Values of mean nearest-neighbour distance and work function for sheets that contain sulfur

The table below lists the mean nearest-neighbour distance and work function of 7 sheets that contain sulfur, calculated with LDA in CP2K.

| crystal | form | mean nearest-neighbour distance (Å) | work function (eV) |
|---|---|---|---|
| ZrSnSe2S2 | 2 layers | 2.587 | 6.259 |
| TiSnSe2S2 | single layer | 2.491 | 5.994 |
| Ti4SeS7 | single layer | 2.385 | 5.787 |
| TiS2 | 2 layers | 2.381 | 5.966 |
| VS2 | 2 layers | 2.309 | 5.605 |
| MnS2 | single layer | 2.281 | 5.667 |
| Fe2SeS | single layer | 2.161 | 4.514 |

At 6.259 eV, ZrSnSe2S2 has the largest work function in the table, and Fe2SeS, at 4.514 eV, has the smallest. As a rule, though with some exceptions, the work function is larger for crystals whose mean nearest-neighbour distance is larger. Against this tendency, the work function of Ti4SeS7 is smaller than that of TiS2, 5.787 eV as opposed to 5.966 eV, even though Ti4SeS7 has the larger mean nearest-neighbour distance of the two (2.385 Å as opposed to 2.381 Å).